Lattice parameter b, volume per atom and density of states near the Fermi level of crystals of space group Pm that contain molybdenum

Here we collect 7 crystals of space group Pm that contain molybdenum. For each, the lattice parameter b, volume per atom and density of states near the Fermi level were calculated with r2SCAN, using GPAW.

```
crystal     b (Å)  volume per atom (Å³)  DOS within 0.2 eV of the Fermi level (states/eV per atom)
NbMo3C2N2   2.906                 10.43                                                       0.25
NbW2Mo      4.513                 16.31                                                       0.39
HfTiMo2N2   3.006                 12.75                                                       0.43
NbMoCN      2.988                 10.61                                                       0.47
AlW2Mo3     4.448                 15.62                                                       0.51
Ti3MoSi4    3.654                 14.54                                                       0.53
HfTiMo2Si4  3.899                 14.95                                                       0.63
```

The lattice parameter b ranges from 2.906 Å for NbMo3C2N2 up to 4.513 Å for NbW2Mo. In this table, each crystal takes the same place whether we rank by lattice parameter b or by volume per atom.